Calculations with PBEsol in Quantum ESPRESSO 7.5 gave the density of states near the Fermi level and defect formation energy shown here for 14 point defects in crystals that contain nickel.

| crystal | crystal structure | defect | DOS within 0.4 eV of the Fermi level (states/eV per atom) | defect formation energy (eV) |
|---|---|---|---|---|
| NiPdP | P-62m | Ni-on-Pd antisite, cell of 27 atoms | 0.55 | 0.04 |
| NiAs | NiAs type | Ni vacancy, cell of 31 atoms | 0.56 | 0.13 |
| Ta2CoNiSi2 | R3m | Ni-on-Si antisite (next to 3 Co and 1 Ni), cell of 24 atoms | 0.15 | 0.36 |
| HfNi4As2 | P4_2/mnm | Hf-on-Ni antisite, cell of 28 atoms | 0.63 | 0.43 |
| Ni2AsP | P-6m2 | P vacancy, cell of 35 atoms | 0.48 | 0.79 |
| CaMgNi4 | F-43m | Ni-on-Mg antisite, cell of 24 atoms | 1.10 | 1.49 |
| Ni3PdSi4 | Pm | Si vacancy (site 2 of 4), cell of 31 atoms | 0.29 | 1.82 |
| Ti2Ni | antifluorite | Ni vacancy, cell of 23 atoms | 1.61 | 1.87 |
| ZnNi | P4/mmm | Zn vacancy, cell of 31 atoms | 0.41 | 2.22 |
| BaAl9FeNi | P-6m2 | Al interstitial, cell of 25 atoms | 0.29 | 2.23 |
| CoNiSi4 | R-3m | Si vacancy (4-fold site), cell of 23 atoms | 0.32 | 2.30 |
| Be4NiSi | F-43m | Ni vacancy, cell of 23 atoms | 0.23 | 2.35 |
| Ti2NiPdSi4 | Pm | Ti vacancy (11-fold site), cell of 31 atoms | 0.43 | 2.42 |
| LaNi2Si | R-3m | Si vacancy, cell of 31 atoms | 0.75 | 3.56 |

No clear relation between defect formation energy and density of states near the Fermi level is seen in this table. Across the table, the density of states near the Fermi level ranges from 0.15 states/eV per atom for the Ni-on-Si antisite in Ta2CoNiSi2 to 1.61 states/eV per atom for the Ni vacancy in Ti2Ni. The 6 crystals that contain silicon have a mean density of states near the Fermi level of 0.36 states/eV per atom, the remaining ones a mean of 0.70 states/eV per atom.

Defect energies are for neutral defects, with atoms exchanged with the pure elements.